### Crystals that contain selenium: volume per atom and density

The volume per atom and density of 6 crystals that contain selenium were calculated with revPBE in VASP and are listed below. The mean atomic mass is not a calculated result. It follows from the formula.

```
crystal,volume per atom (Å³),density (g/cm³),mean atomic mass (u)
Li2Se (antifluorite),18.68,2.75,30.95
Sn3Se (ReO3 type),46.62,3.87,108.78
ZnSe (zinc blende),24.30,4.93,72.18
Sn3Se (Cu3Au type),27.54,6.56,108.78
HgSe (zinc blende),31.80,7.30,139.78
PtSe (WC type),19.56,11.63,137.03
```

The highest density belongs to PtSe, at 11.63 g/cm³. The lowest belongs to Li2Se, at 2.75 g/cm³. In most cases, the crystal with the higher density also has the higher mean atomic mass. ZnSe and Sn3Se (ReO3 type) go against this. ZnSe has the higher density (4.93 g/cm³ against 3.87 g/cm³), yet its mean atomic mass is lower: 72.18 u against 108.78 u. Volume per atom: 46.62 Å³ for Sn3Se (ReO3 type), 24.30 Å³ for ZnSe. Since density equals mean atomic mass over volume per atom, the larger volume of Sn3Se (ReO3 type) makes it less dense than ZnSe despite its heavier atoms.